Formation energy, maximum zone-centre phonon frequency without LO shift and bulk modulus in crystals of space group R3m, calculated values

Each row gives one of 11 crystals of space group R3m, with the formation energy, maximum zone-centre phonon frequency without LO shift and bulk modulus calculated with PET-OMat-S in UPET.

| crystal | formation energy (eV/atom) | max. phonon at Γ, no LO shift (cm⁻¹) | bulk modulus (GPa) |
|---|---|---|---|
| Si6SnC | 0.26 | 567.3 | 90.3 |
| B5SbAs3P | 0.06 | 749.9 | 124.2 |
| GaAlSb2 | −0.14 | 309.1 | 47.9 |
| Ga2In2Sb3As | −0.15 | 227.7 | 42.2 |
| TaWMoC2 | −0.16 | 637.1 | 279.8 |
| NbGaCS | −0.19 | 463.9 | 97.8 |
| In8SbAs2P5 | −0.19 | 306.5 | 51.0 |
| V2CoNiSi2 | −0.47 | 368.0 | 179.8 |
| CrAgS2 | −0.48 | 365.7 | 73.7 |
| ZrVSiC | −0.51 | 603.5 | 152.1 |
| Hf2Nb2RuN5 | −1.02 | 610.6 | 258.1 |

A higher maximum zone-centre phonon frequency without LO shift mostly goes with a higher bulk modulus. Si6SnC runs against this: its maximum zone-centre phonon frequency without LO shift is higher than that of V2CoNiSi2 (567.3 cm⁻¹ against 368.0 cm⁻¹), yet its bulk modulus is lower (90.3 GPa against 179.8 GPa). The 3 crystals that contain gallium have a mean maximum zone-centre phonon frequency without LO shift of 333.6 cm⁻¹. The others average 526.1 cm⁻¹. A near match in maximum zone-centre phonon frequency without LO shift (368.0 cm⁻¹ for V2CoNiSi2, 365.7 cm⁻¹ for CrAgS2) comes with a clear gap in bulk modulus (179.8 GPa against 73.7 GPa). Of the crystals listed, B5SbAs3P has the highest maximum zone-centre phonon frequency without LO shift, at 749.9 cm⁻¹, and Ga2In2Sb3As the lowest, at 227.7 cm⁻¹.